Degree of spin polarisation near the Fermi level, density of states near the Fermi level and maximum atomic spin moment for a set of crystals that contain lead

The table below lists the degree of spin polarisation near the Fermi level, density of states near the Fermi level and maximum atomic spin moment of 8 crystals that contain lead. All values were calculated with revTPSS in VASP. The crystal structures had been relaxed with PBEsol before these calculations.

| crystal | degree of spin polarisation (%) | DOS within 0.2 eV of the Fermi level (states/eV per atom) | max. spin moment of an atom (μB) |
|---|---|---|---|
| Fe2Pb (P6_3/mmc) | 64.40 | 0.880 | 2.65 |
| Mn4HgPb (P-6m2) | 13.12 | 0.809 | 3.60 |
| HfFe2PbO6 (R32) | 71.96 | 0.461 | 2.67 |
| ZnCoPb2O4 (P4/mmm) | 61.48 | 0.417 | 1.71 |
| LaFe2PbO6 (R32) | 49.23 | 0.353 | 2.80 |
| NbFePb2O6 (P4/mmm) | 39.62 | 0.298 | 3.34 |
| HfRuPb2O6 (I4/m) | 98.29 | 0.279 | 1.39 |
| MnGa2PbO6 (P-6m2) | 23.10 | 0.120 | 3.61 |

The maximum atomic spin moment ranges from 1.39 μB for HfRuPb2O6 to 3.61 μB for MnGa2PbO6. In general, the degree of spin polarisation near the Fermi level falls as the maximum atomic spin moment rises, though not in every case. HfFe2PbO6 and ZnCoPb2O4 run against this tendency. HfFe2PbO6 has the larger maximum atomic spin moment (2.67 μB against 1.71 μB), yet its degree of spin polarisation near the Fermi level is higher (71.96 % against 61.48 %).